The table below lists the effective hole mass, formation energy and minimum direct gap of 9 crystals that contain mercury, all calculated with PBEsol in VASP 6.6.1.

| crystal | hole mass (mₑ) | formation energy (eV/atom) | minimum direct gap (eV) |
|---|---|---|---|
| Mg2CdHg3O6 (C2/m) | 1.6 | -1.30 | 1.6 |
| Ba2CdHgSe4 (Pmn2_1) | 1.2 | -1.21 | 1.0 |
| Zn6BeHgS8 (P3m1) | 0.7 | -0.73 | 1.2 |
| Be2HgSeS2 (Imm2) | 0.7 | -0.68 | 1.1 |
| HgPbTe2 (P6_3mc) | 0.4 | -0.11 | 0.5 |
| MgCd2HgS4 (Cm) | 0.3 | -0.70 | 1.0 |
| MgZnHgTe3 (Imm2) | 0.2 | -0.44 | 0.7 |
| ZnCd2Hg2S5 (Imm2) | 0.2 | -0.47 | 0.4 |
| Zn5HgTe6 (Pm) | 0.2 | -0.35 | 0.7 |

Of the crystals listed, Mg2CdHg3O6 has the largest minimum direct gap, 1.6 eV, and ZnCd2Hg2S5 the smallest, 0.4 eV. If the crystals are compared in pairs, the one with the larger minimum direct gap mostly has the lower formation energy. Zn5HgTe6 and ZnCd2Hg2S5 show that the rule can fail. The minimum direct gap is larger for Zn5HgTe6 (0.7 eV) than for ZnCd2Hg2S5 (0.4 eV), whereas the formation energy is higher for Zn5HgTe6 (-0.35 eV/atom) than for ZnCd2Hg2S5 (-0.47 eV/atom). If we separate the 3 crystals that contain tellurium from the others, their mean minimum direct gap is 0.6 eV against 1.1 eV.